Defect formation energy and maximum gap near the Fermi level of point defects in crystals that contain bromine

We calculated the defect formation energy and maximum gap near the Fermi level of 6 point defects in crystals that contain bromine with PBE+D3(BJ), using Quantum ESPRESSO, and collect the values below.

<table>
<tr><th>crystal</th><th>crystal structure</th><th>defect</th><th>defect formation energy (eV)</th><th>max. gap near the Fermi level (eV)</th></tr>
<tr><td>Sn2I3Br</td><td>P3m1</td><td>I-on-Br antisite, cell of 24 atoms</td><td>0.285</td><td>1.7</td></tr>
<tr><td>BeBr2</td><td>Ibam</td><td>Br interstitial, cell of 31 atoms</td><td>2.947</td><td>3.9</td></tr>
<tr><td>SnPbI2Br2</td><td>R3m</td><td>Br-on-I antisite (next to 3 Sn), cell of 24 atoms</td><td>-0.188</td><td>2.1</td></tr>
<tr><td>SbSeBr</td><td>Pnma</td><td>Br-on-Se antisite, cell of 24 atoms</td><td>0.421</td><td>1.2</td></tr>
<tr><td>Pb2I3Br</td><td>P3m1</td><td>Br vacancy, cell of 23 atoms</td><td>3.009</td><td>1.6</td></tr>
<tr><td>BiSeBr</td><td>Pnma</td><td>H interstitial, cell of 25 atoms</td><td>1.221</td><td>1.3</td></tr>
</table>

In these data, the defect formation energy does not follow the maximum gap near the Fermi level in any clear way. No crystal in the table exceeds the defect formation energy of the Br vacancy in Pb2I3Br, and none falls below that of the Br-on-I antisite in SnPbI2Br2. The pure elements serve as the source and sink of atoms for the defect energies, and the defects carry no charge.